For 11 point defects in crystals that contain aluminium, the change in volume per atom and distance to the site's neighbours were determined by calculation. The method was PBEsol and the code was Quantum ESPRESSO 7.5.

```
crystal      crystal structure                     defect  change in volume (%)  mean distance to neighbours (Å)
InAlN2                     R3m                    12.5% C                   1.5                           2.0572
Al3NiRu2                  Cmmm                     25% Fe                  −2.2                           2.6898
Al5Ga3N8                  P3m1                   16.7% Pb                   3.6                           2.2736
Al6O                      R-3m                   12.5% Cl                  −0.5                           2.6995
Ti3Nb3Al2C4               P3m1                   11.1% Sc                   1.1                           2.2008
AlGaInN3                  P3m1                   11.1% Cd                   1.3                           2.2161
Al2AsP                    P3m1  N-doped, cell of 48 atoms                  −2.6                           2.0423
LiAlO2                P4_12_12                     25% Cd                  10.0                           2.3333
AlRu2Mo                Heusler  W-doped, cell of 32 atoms                   0.1                           2.6105
Al2Ga2Sb3As                R3m                   16.7% Sn                   0.1                           2.6785
AlGa3P4                   P3m1                   16.7% Si                  −0.7                           2.2838
```

Across the table, the change in volume per atom spans from −2.6 % in N-doped Al2AsP up to 10.0 % in LiAlO2 with 25% Cd. No clear relationship between the change in volume per atom and the distance to the site's neighbours emerges from this table.